The table below lists the band gaps of 9 crystals of space group Pm-3m, calculated with r2SCAN in Quantum ESPRESSO. Each crystal structure was first relaxed with PBEsol, and the calculations were then performed on the relaxed structures. Unlike the other columns, the mean atomic mass was not calculated. It is fixed by the formula of each crystal.

| crystal | band gap (eV) | mean atomic mass (u) |
|---|---|---|
| Mn3NiN | 0.000 | 47.5 |
| Fe3NiN | 0.000 | 48.0 |
| Zn3CuO4 | 0.000 | 40.5 |
| Sr3PN | 0.770 | 61.6 |
| ScAl3N4 | 2.611 | 22.7 |
| CsRb3H4 | 2.790 | 49.2 |
| Li8SO3 | 3.983 | 11.3 |
| Mg3NF3 | 4.328 | 20.6 |
| CsK3Cl4 | 5.221 | 49.0 |

No clear trend links the mean atomic mass to the band gap in these results. CsRb3H4 and CsK3Cl4 have nearly the same mean atomic mass (49.2 u and 49.0 u), but clearly different values of band gap: 2.790 eV and 5.221 eV.